For 17 films that contain tungsten, the mean nearest-neighbour distance and surface energy listed here were obtained from calculations with PET-MAD-S 1.6, carried out in UPET.

```
crystal,crystal structure,film,mean nearest-neighbour distance (Å),surface energy (J/m²)
WMoSi4(110),C2/m,8.9 Å,2.5409,2.371
WMo(110),CsCl type,8.9 Å,2.6597,3.236
TaWMo(010),Cmmm,6.8 Å,2.7308,3.261
CaWO4(001),I4_1/a,8.6 Å,1.8827,0.568
HfWO4(100),Pmn2_1,7.6 Å,1.9455,1.586
W3Mo(010),Immm,6.8 Å,2.6791,3.397
NbW(100),Cmmm,9.6 Å,2.7021,3.306
WMoC2(11-20),P-6m2,5.8 Å,2.0793,3.686
W3Mo2(010),Fmmm,4.5 Å,2.5948,3.196
WMoB4(11-20),R3m,7.5 Å,1.8935,3.002
NbW2(100),I4/mmm,6.4 Å,2.6271,3.519
TaW(100),Cmmm,6.4 Å,2.6558,3.575
MgWO4(110),I4_1/amd,4.8 Å,1.8377,0.640
WMoSi2Ge2(010),Amm2,4.6 Å,2.5196,1.891
WMoN2(11-20),P3m1,8.7 Å,1.9751,1.357
W2MoN3(010),Cm,8.6 Å,2.1080,1.974
WP2(100),C2/m,7.4 Å,2.4135,1.566
```

In general, a larger mean nearest-neighbour distance is accompanied by a higher surface energy, though the relation is not strict. Compare WMo(110) and WMoC2(11-20): the mean nearest-neighbour distance is larger for WMo(110) (2.6597 Å against 2.0793 Å), whereas the surface energy of WMo(110) is lower (3.236 J/m² against 3.686 J/m²). This does not follow the tendency.

The same irregularity appears in the comparison of WP2(100) with WMoB4(11-20). Here the mean nearest-neighbour distance of WP2(100) (2.4135 Å) is larger than that of WMoB4(11-20) (1.8935 Å), and yet the surface energy of WP2(100) is lower, 1.566 J/m² against 3.002 J/m². Taking separately the 3 crystals that contain oxygen, one obtains a mean surface energy of 0.931 J/m². The remaining crystals give 2.810 J/m².